**Summary of band gap, formation energy and effective electron mass for crystals that contain hafnium**

Calculations with PBEsol, carried out in CP2K, provide the band gap, formation energy and effective electron mass of the 6 crystals that contain hafnium listed below.

```
crystal           band gap (eV)  formation energy (eV/atom)  electron mass (mₑ)
NaLaZrHfO6 (Cm)             3.9                       -3.31               0.965
ZrHf2SiO8 (Pm)              3.8                       -3.18               1.124
KYHf2O6 (P4/mmm)            3.0                       -3.33               0.490
HfSi5N8 (Pm)                2.8                       -1.18               0.869
HfSiGeN4 (Cc)               1.5                       -0.91               0.354
Zr3HfS8 (Amm2)              0.7                       -1.47               0.536
```

The band gap ranges from 0.7 eV for Zr3HfS8 to 3.9 eV for NaLaZrHfO6. A tendency is apparent: where the band gap is larger, the effective electron mass is usually larger as well. One exception is NaLaZrHfO6, compared with ZrHf2SiO8. Although the band gap of NaLaZrHfO6 is larger (3.9 eV against 3.8 eV), its effective electron mass (0.965 mₑ) is smaller than that of ZrHf2SiO8 (1.124 mₑ).